**Crystals of the CsCl type: elastic constant C44, lattice parameter a and formation energy**

For 13 crystals of the CsCl type we now have elastic constant C44, lattice parameter a and formation energy, calculated at the MACE-MPA-0 level in MACE. They are all in the table.

```
crystal  C44 (GPa)  a (Å)  formation energy (eV/atom)
AlPd         76.79   3.06                      -0.877
HfPd         47.51   3.33                      -0.635
YHg          31.56   3.73                      -0.514
HfAu         57.12   3.40                      -0.417
AlFe        141.73   2.86                      -0.324
GaCo        104.90   2.88                      -0.294
AlCu         59.90   2.98                      -0.153
ZnAg         47.83   3.18                      -0.048
TiCu         74.54   3.08                      -0.047
CuAg         65.61   3.12                       0.118
InCu         12.09   3.29                       0.135
NbCu         93.52   3.12                       0.179
CoMo         80.71   2.98                       0.281
```

On the whole, crystals with a larger lattice parameter a have a lower elastic constant C44, though not every pair follows this. NbCu and AlCu don't fit this. The lattice parameter a of NbCu is larger (3.12 Å vs. 2.98 Å), but its elastic constant C44 of 93.52 GPa is higher than the 59.90 GPa of AlCu. Same story for HfAu versus InCu. The lattice parameter a of HfAu is larger, 3.40 Å compared with 3.29 Å, but its elastic constant C44 is higher, at 57.12 GPa against 12.09 GPa for InCu.